# Electron affinity and ionisation energy of films that contain sulfur

The table we put together listed the electron affinity and ionisation energy of 9 films that contain sulfur, all calculated with LDA in VASP 6.6.1. The structures we used had already been relaxed with HSE06, a different method from the one used here.

```
crystal            crystal structure    film  electron affinity (eV)  ionisation energy (eV)
CaCu2S2(11-20)                 P-3m1   3.8 Å                     3.1                    4.32
AlCu2BS4(100)                    I-4  10.1 Å                     4.9                    5.76
Cu2SiS3(100)                  Cmc2_1   5.4 Å                     3.9                    5.45
Sr2ZnCu2S2O2(100)             I4/mmm   4.0 Å                     2.4                    2.53
Ag3AsS4(100)                  Pmn2_1  15.5 Å                     5.0                    5.96
SrS3(100)                       Aea2  10.1 Å                     3.7                    4.63
K2S3(100)                     Cmc2_1  14.3 Å                     3.5                    4.81
Mg2AlAgS4(100)                 I-42m  14.2 Å                     5.1                    6.42
Bi2SO2(001)                     Pnnm   5.7 Å                     5.1                    5.19
```

When we lined up ionisation energy against electron affinity, the crystals with a higher ionisation energy mostly had a larger electron affinity too, though not in every case. AlCu2BS4(100) and Bi2SO2(001) were among the cases that broke the trend. With 5.76 eV, AlCu2BS4(100) had an ionisation energy that was higher than the 5.19 eV of Bi2SO2(001), and still its electron affinity of 4.9 eV was smaller than the 5.1 eV of Bi2SO2(001). Among the 4 crystals that contain copper, the average electron affinity was 3.6 eV, against 4.5 eV among all the others.